## The distance to the site's neighbours, change in volume per atom and substitution energy of caesium-doped crystals from calculation

Here we turn to 10 caesium-doped crystals. Their distance to the site's neighbours, change in volume per atom and substitution energy, as listed in the table, come from calculations with PET-OMat-S performed in UPET.

| crystal | crystal structure | defect | mean distance to neighbours (Å) | change in volume (%) | substitution energy (eV) |
|---|---|---|---|---|---|
| BaCu2O2 | I4_1/amd | Cs-doped, cell of 30 atoms | 3.0961 | 2.2 | 2.4 |
| Ba2TiRuO6 | P4/mmm | Cs-doped, cell of 30 atoms | 2.9278 | 1.3 | 4.1 |
| KAlF4 | I-4m2 | Cs-doped, cell of 48 atoms | 3.0406 | 3.6 | 0.0 |
| KNaTiF6 | F-43m | Cs-doped, cell of 36 atoms | 3.0927 | 2.5 | 0.1 |
| BaZnCuAs2 | I-4m2 | Cs-doped, cell of 25 atoms | 3.7898 | 2.4 | 1.9 |
| KNaMg2F6 | P4/mmm | Cs-doped, cell of 40 atoms | 2.9568 | 2.2 | 0.7 |
| RbBi2 | cubic Laves | Cs-doped, cell of 24 atoms | 4.1325 | 0.8 | 0.0 |
| BaMg2Bi2 | P-3m1 | Cs-doped, cell of 30 atoms | 3.7201 | 1.4 | 1.6 |
| K2Na3Br5 | I4/mmm | Cs-doped, cell of 50 atoms | 3.4363 | 1.9 | 0.3 |
| SrAl4 | I4/mmm | Cs-doped, cell of 25 atoms | 3.5501 | 2.4 | 2.1 |

The change in volume per atom ranges from 0.8 % for Cs-doped RbBi2 to 3.6 % for Cs-doped KAlF4. Across these crystals, change in volume per atom and distance to the site's neighbours appear to vary independently of one another. A mean change in volume per atom of 2.8 % holds for the 3 crystals that contain fluorine, and one of 1.8 % for all other entries.